The formation energy and maximum zone-centre phonon frequency without LO shift of the 14 crystals that contain selenium in the following table are calculated values, obtained with PBE as implemented in CP2K.

| crystal | structure | formation energy (eV/atom) | max. phonon at Γ, no LO shift (cm⁻¹) |
|---|---|---|---|
| LiPSe2 | Cm | -0.50 | 392 |
| TiSnSe4 | I-4m2 | -0.48 | 309 |
| TiZnCu2Se4 | I-42m | -0.61 | 305 |
| TiMoSe4 | Imma | -0.72 | 278 |
| NbWSe4 | Cmmm | -0.35 | 265 |
| Zr2HfTiSe8 | P-42m | -1.03 | 249 |
| Ta2Se5 | Cmmm | -0.39 | 238 |
| ZrHf3Se8 | P-42m | -1.07 | 227 |
| ZrSnSe4 | P-4m2 | -0.63 | 222 |
| Y2TeSe2 | I-4m2 | -1.53 | 218 |
| SrHfSe3 | cubic perovskite | -1.46 | 212 |
| Zn2PbSe2S | P-3m1 | -0.44 | 211 |
| PdSe | NiAs type | -0.23 | 176 |
| Sn4Te2SeS | Pmm2 | -0.34 | 173 |

The maximum zone-centre phonon frequency without LO shift is highest for LiPSe2, at 392 cm⁻¹, and lowest for Sn4Te2SeS, at 173 cm⁻¹. The maximum zone-centre phonon frequency without LO shift and the formation energy show no clear relation to each other in this table.